Table contents: Young's modulus, elastic constant C11 and Debye temperature of 9 crystals that contain yttrium, from PET-OMat-S calculations performed with UPET 0.3.1.

```
crystal	structure	Young's modulus (GPa)	C11 (GPa)	elastic Debye temperature (K)
Y4MgScRu2	R-3m	32.4	83.6	169
YCdPt	I4mm	79.9	116.5	205
YS	rock salt	75.4	216.4	293
YAlAs2	P4/mmm	93.9	133.2	320
Y3TlC	Pm-3m	149.5	167.5	351
YScGaN3	P3m1	146.0	311.5	451
YScInN3	P3m1	231.6	316.1	543
YHfN2	P4/mmm	348.2	373.2	546
YSc2Al2N5	R3m	296.2	377.6	755
```

Crystals with a higher elastic constant C11 tend to have a higher Debye temperature. YS deviates from this trend: its elastic constant C11 (216.4 GPa) exceeds that of YAlAs2 (133.2 GPa), yet its Debye temperature (293 K) is lower than that of YAlAs2 (320 K). The highest elastic constant C11 is found for YSc2Al2N5, the lowest elastic constant C11 for Y4MgScRu2.